# Calculated maximum shift of a host atom and outward shift of the neighbours of point defects in crystals that contain magnesium

The following table reports calculated maximum shift of a host atom and outward shift of the neighbours for 10 point defects in crystals that contain magnesium. The calculations were made with PBEsol, and GPAW was used throughout.

| crystal | crystal structure | defect | max. shift of a host atom (Å) | mean outward shift of neighbours (Å) |
|---|---|---|---|---|
| MgCu4Sn | F-43m | Cu vacancy, cell of 23 atoms | 0.05 | 0.0 |
| Na2MgZnAs2 | P-4m2 | Na-on-Mg antisite, −2% biaxial strain in the (001) plane, cell of 24 atoms | 0.08 | 0.0 |
| Mg2SiGeN4 | Pc | Si-on-Ge antisite, cell of 32 atoms | 0.11 | -0.1 |
| Li2MgPb | Heusler | Pb vacancy, cell of 31 atoms | 0.12 | -0.1 |
| MgFe2O4 | I4_1/amd | Mg-on-Fe antisite, cell of 28 atoms | 0.13 | 0.1 |
| MgSiN2 | I-42d | N vacancy, cell of 31 atoms | 0.13 | 0.0 |
| Mg8SiGe3 | Pm-3m | Mg vacancy, cell of 23 atoms | 0.14 | 0.0 |
| Li3Mg3Hg2 | P-6m2 | Li vacancy, cell of 23 atoms | 0.20 | 0.0 |
| Mg2SiGeO6 | R3 | O vacancy (site 2 of 2), cell of 39 atoms | 0.22 | 0.0 |
| Li2MgSi | P-43m | Li vacancy (site 2 of 3), cell of 31 atoms | 0.78 | -0.4 |

No clear relation between the outward shift of the neighbours and the maximum shift of a host atom can be discerned in this table. The values of maximum shift of a host atom lie between 0.05 Å, found for the Cu vacancy in MgCu4Sn, and 0.78 Å, found for the Li vacancy in Li2MgSi. Taking separately the 3 crystals that contain lithium, one obtains a mean maximum shift of a host atom of 0.37 Å. The remaining crystals give 0.12 Å.